# Mean nearest-neighbour distance, maximum atomic spin moment and Fermi velocity of crystals of two elements

For 13 crystals of two elements, I ran PBEsol calculations in Quantum ESPRESSO 7.5 and collected the mean nearest-neighbour distance, maximum atomic spin moment and Fermi velocity in the table below. Unlike the other columns, the mean atomic mass comes from the formula, not from the calculations.

```json
[
  {"crystal": "MnPt", "structure": "CsCl type", "mean nearest-neighbour distance (Å)": 2.66, "max. spin moment of an atom (μB)": 3.84, "mean atomic mass (u)": 125.01, "mean Fermi velocity (×10⁵ m/s)": 5.77},
  {"crystal": "CoCu3", "structure": "P-6m2", "mean nearest-neighbour distance (Å)": 2.48, "max. spin moment of an atom (μB)": 1.63, "mean atomic mass (u)": 62.39, "mean Fermi velocity (×10⁵ m/s)": 4.41},
  {"crystal": "CoCu3", "structure": "R-3m", "mean nearest-neighbour distance (Å)": 2.49, "max. spin moment of an atom (μB)": 1.60, "mean atomic mass (u)": 62.39, "mean Fermi velocity (×10⁵ m/s)": 4.39},
  {"crystal": "Co3Pd", "structure": "Imm2", "mean nearest-neighbour distance (Å)": 2.49, "max. spin moment of an atom (μB)": 1.84, "mean atomic mass (u)": 70.80, "mean Fermi velocity (×10⁵ m/s)": 3.38},
  {"crystal": "MnPd3", "structure": "Cu3Au type", "mean nearest-neighbour distance (Å)": 2.73, "max. spin moment of an atom (μB)": 3.85, "mean atomic mass (u)": 93.55, "mean Fermi velocity (×10⁵ m/s)": 3.35},
  {"crystal": "TaFe3", "structure": "Cu3Au type", "mean nearest-neighbour distance (Å)": 2.56, "max. spin moment of an atom (μB)": 1.11, "mean atomic mass (u)": 87.12, "mean Fermi velocity (×10⁵ m/s)": 3.27},
  {"crystal": "MgTi", "structure": "P4/mmm", "mean nearest-neighbour distance (Å)": 2.88, "max. spin moment of an atom (μB)": 0.71, "mean atomic mass (u)": 36.09, "mean Fermi velocity (×10⁵ m/s)": 3.13},
  {"crystal": "VPt3", "structure": "I4/mmm", "mean nearest-neighbour distance (Å)": 2.71, "max. spin moment of an atom (μB)": 0.49, "mean atomic mass (u)": 159.05, "mean Fermi velocity (×10⁵ m/s)": 3.08},
  {"crystal": "CrSe", "structure": "wurtzite", "mean nearest-neighbour distance (Å)": 2.47, "max. spin moment of an atom (μB)": 3.40, "mean atomic mass (u)": 65.48, "mean Fermi velocity (×10⁵ m/s)": 3.07},
  {"crystal": "Ni3Pd", "structure": "P4/mmm", "mean nearest-neighbour distance (Å)": 2.46, "max. spin moment of an atom (μB)": 0.75, "mean atomic mass (u)": 70.62, "mean Fermi velocity (×10⁵ m/s)": 2.43},
  {"crystal": "CoPd", "structure": "CsCl type", "mean nearest-neighbour distance (Å)": 2.56, "max. spin moment of an atom (μB)": 2.03, "mean atomic mass (u)": 82.68, "mean Fermi velocity (×10⁵ m/s)": 2.39},
  {"crystal": "MnN", "structure": "NiAs type", "mean nearest-neighbour distance (Å)": 2.00, "max. spin moment of an atom (μB)": 1.55, "mean atomic mass (u)": 34.47, "mean Fermi velocity (×10⁵ m/s)": 2.19},
  {"crystal": "CoF3", "structure": "ReO3 type", "mean nearest-neighbour distance (Å)": 1.88, "max. spin moment of an atom (μB)": 2.56, "mean atomic mass (u)": 28.98, "mean Fermi velocity (×10⁵ m/s)": 2.14}
]
```

In this table the maximum atomic spin moment and the Fermi velocity show no clear relation. The maximum atomic spin moment ranges from 0.49 μB for VPt3 up to 3.85 μB for MnPd3.

MnPt and MnPd3 have nearly the same maximum atomic spin moment (3.84 μB and 3.85 μB), but clearly different Fermi velocities: 5.77 ×10⁵ m/s and 3.35 ×10⁵ m/s. Averaged over the 3 entries that contain manganese, the maximum atomic spin moment is 3.08 μB. The remaining crystals average 1.61 μB.